Calculated minimum direct gap, electron affinity and ionisation energy for films that contain hydrogen

We calculated the minimum direct gap, electron affinity and ionisation energy of 14 films that contain hydrogen. The method was PBE. The program was VASP. The results are collected in the table below.

```
crystal	crystal structure	film	minimum direct gap (eV)	electron affinity (eV)	ionisation energy (eV)
Ca2HN(11-20)	P-3m1	3.5 Å	0.3	1.2	1.5
LaH3(110)	Fm-3m	5.9 Å	1.1	1.6	2.7
CsRbH2(11-20)	R-3m	11.0 Å	2.1	1.0	3.0
Sr2H3I(11-20)	P-3m1	10.6 Å	2.4	1.3	3.6
RbKH2(11-20)	R-3m	4.1 Å	2.4	1.0	3.4
ScH2Cl(11-20)	P6/mmm	3.6 Å	2.5	4.1	6.5
CsH(110)	CsCl type	16.3 Å	2.7	0.8	2.8
CaMgH4(100)	P2_1/m	11.5 Å	2.9	3.2	5.8
LiMgH3(11-20)	R3c	9.9 Å	3.4	2.4	5.4
ScHO2(010)	Pnma	4.9 Å	3.5	2.0	5.3
Li2HIO(001)	Pnma	6.6 Å	3.9	2.1	6.0
AlHO2(110)	Pnma	4.1 Å	3.9	2.7	6.6
MgH2(001)	rutile	12.0 Å	4.0	2.1	5.5
CaHF(110)	half-Heusler	11.6 Å	4.2	1.0	4.9
```

There is a tendency in the table. Crystals with a larger electron affinity generally show a higher ionisation energy. It holds for most crystals, but not necessarily for all. Take LaH3(110) and CaHF(110) as a counterexample. Their electron affinity values are 1.6 eV and 1.0 eV. Their ionisation energy values are 2.7 eV and 4.9 eV. So LaH3(110) has the larger electron affinity, but its ionisation energy is lower. The electron affinity is largest for ScH2Cl(11-20). Its value is 4.1 eV. The electron affinity is smallest for CsH(110). Its value is 0.8 eV.